Crystals that contain oxygen and their computed densities

I calculated the densities of 10 crystals that contain oxygen with r2SCAN+D3(BJ), using the unnamed plane-wave code, and put the results in the table below. The average atomic mass is fixed by the formula, so it doesn't depend on the calculations.

| crystal | mean atomic mass (u) | density (g/cm³) |
|---|---|---|
| MgMn2O8 (P-3m1) | 23.83 | 3.0 |
| CaCl2O4 (Ccce) | 25.00 | 2.9 |
| NiO2 (P6_3mc) | 30.23 | 5.1 |
| Ga2O3 (Pbcn) | 37.49 | 6.7 |
| La2AlGaO6 (C2/m) | 47.05 | 7.0 |
| LiWO3 (cubic perovskite) | 47.76 | 6.9 |
| Zr3WO8 (P-4m2) | 48.79 | 7.5 |
| LaGaO3 (Imma) | 51.33 | 7.3 |
| BaO2 (I4/mmm) | 56.44 | 5.7 |
| IrO2 (P4_2/mnm) | 74.74 | 11.8 |

IrO2 has the highest density in the table at 11.8 g/cm³, and CaCl2O4 has the lowest density at 2.9 g/cm³. The density and the mean atomic mass follow each other fairly well: a higher density mostly means a higher mean atomic mass, with some exceptions. I'd point to La2AlGaO6 and BaO2 as one exception. The density is 7.0 g/cm³ for La2AlGaO6 and 5.7 g/cm³ for BaO2, while the mean atomic mass is 47.05 u for La2AlGaO6 and 56.44 u for BaO2, so the mean atomic mass of La2AlGaO6 is lower despite its higher density. Although its atoms are heavier, BaO2 is the less dense of the two because they take up more room: 16.407 Å³ per atom against 11.235 Å³ for La2AlGaO6.